**Table of volume per atom and formation energy for crystals that contain boron**

The table below lists the volume per atom and formation energy of 20 crystals that contain boron, all calculated with LDA in VASP 6.6.1.

```
crystal     structure  volume per atom (Å³)  formation energy (eV/atom)
AlB2As3          P3m1                  16.1                       0.030
BN              P-6m2                   8.6                      −1.540
CoCuBC           Amm2                   7.9                       0.306
BN          NiAs type                   5.3                       0.135
CoNiB2           Amm2                   7.5                      −0.401
B2SbP             R3m                  14.4                       0.129
B6SbN5          P-62m                  10.4                      −0.516
Rh3OsB8          Amm2                   8.9                      −0.146
HfWB2            Amm2                  11.1                      −0.732
CsZnBAsPO8         P1                  14.1                      −2.257
Al2BAsP2         P3m1                  17.9                      −0.187
MnRu3B2C2       P-6m2                   9.2                       0.182
MnRh3B2C2       P-6m2                   9.3                       0.060
BAs          wurtzite                  13.4                      −0.023
NiCuBC           Amm2                   8.1                       0.324
SiB4             R-3m                   8.9                       0.245
TaMoB4           Pmmm                   8.7                      −0.530
Ru3OsB8          Amm2                   8.8                      −0.289
Ga3In2BSb6       P3m1                  28.0                       0.100
LiBO2            P3m1                   7.1                      −2.405
```

We could not find any clear connection between the volume per atom and the formation energy in these crystals. Averaged over the 4 crystals that contain carbon, the formation energy is 0.218 eV/atom, compared with −0.524 eV/atom for the rest. Looking at the formation energy, the values span from −2.405 eV/atom for LiBO2 to 0.324 eV/atom for NiCuBC.